# Calculated shear modulus and bulk modulus of crystals of three elements

The shear modulus and bulk modulus given here for 13 crystals of three elements were obtained by calculation, with PET-OMat-S+D3(BJ) as the method and UPET 0.3.1 as the code. The mean atomic mass listed here is derived from the formula, not computed by the workflow.

```
crystal   structure  shear modulus (GPa)  mean atomic mass (u)  bulk modulus (GPa)
Si5CN8          I-4               176.86                    19                 274
Mg3ZnO4      P4/mmm               109.65                    25                 168
NbGaO4        I-4m2                41.34                    38                 170
GeSnO4         Cmmm                94.33                    43                 197
ZrSO          P2_13                52.49                    46                 137
Ga2AsP          R3m                44.12                    61                  75
Ga2TeS          R3m                16.03                    75                  28
TaReS4           Pm                43.55                    83                  65
Zr2I3Br3         Pm                 9.21                   100                  15
GaIn2Sb3     Cmc2_1                21.75                   111                  44
HgSnSe2          Cm                12.20                   119                  25
W2TeSe3      P2_1/m                33.17                   122                  52
HgPbSe2        P3m1                 6.83                   141                  27
```

Among all entries, Si5CN8 shows the highest shear modulus and HgPbSe2 the lowest shear modulus, with values of 176.86 GPa and 6.83 GPa respectively. In general, a higher bulk modulus goes along with a higher shear modulus in these crystals, with some exceptions. Not every pair fits the tendency. The bulk modulus of NbGaO4 (170 GPa) is higher than that of ZrSO (137 GPa), but the shear modulus of NbGaO4, 41.34 GPa, is lower than the 52.49 GPa found for ZrSO. A similar bulk modulus, 168 GPa for Mg3ZnO4 and 170 GPa for NbGaO4, does not lead to a similar shear modulus here: the values are 109.65 GPa and 41.34 GPa.